Lattice parameter b and lattice parameter a of crystals of space group P2/m that contain carbon

The lattice parameter b and lattice parameter a of 11 crystals of space group P2/m that contain carbon were calculated with PBE, using CP2K 2026.2, and are collected in the table.

```
crystal    b (Å)  a (Å)
Ge3C       3.678  6.087
ReMoTe2C2  3.236  5.671
HfTaC2     3.206  5.552
TiTaNb2C4  3.137  5.430
ZrTi2MoC4  3.128  5.409
HfTi2MoC4  3.115  5.385
Ti2NbMoC4  3.085  5.346
TiTa2VC4   3.095  5.319
ReMoSe2C2  3.131  5.282
ReMoC2S2   3.068  5.032
CrMoC2S2   3.052  4.783
```

The lattice parameter b of Ge3C, 3.678 Å, is the largest lattice parameter b in the set. At the other end lies CrMoC2S2, with 3.052 Å. Across the table, lattice parameter b and lattice parameter a tend to increase together: crystals with a larger lattice parameter b mostly have a larger lattice parameter a. ReMoSe2C2 and HfTi2MoC4 run counter to this trend. The lattice parameter b is 3.131 Å for ReMoSe2C2 and 3.115 Å for HfTi2MoC4, whereas the lattice parameter a is 5.282 Å and 5.385 Å, so that the lattice parameter a of ReMoSe2C2 is smaller despite its larger lattice parameter b. Averaged over the 7 crystals that contain molybdenum, the lattice parameter b is 3.116 Å. For the remaining crystals, the mean is 3.279 Å.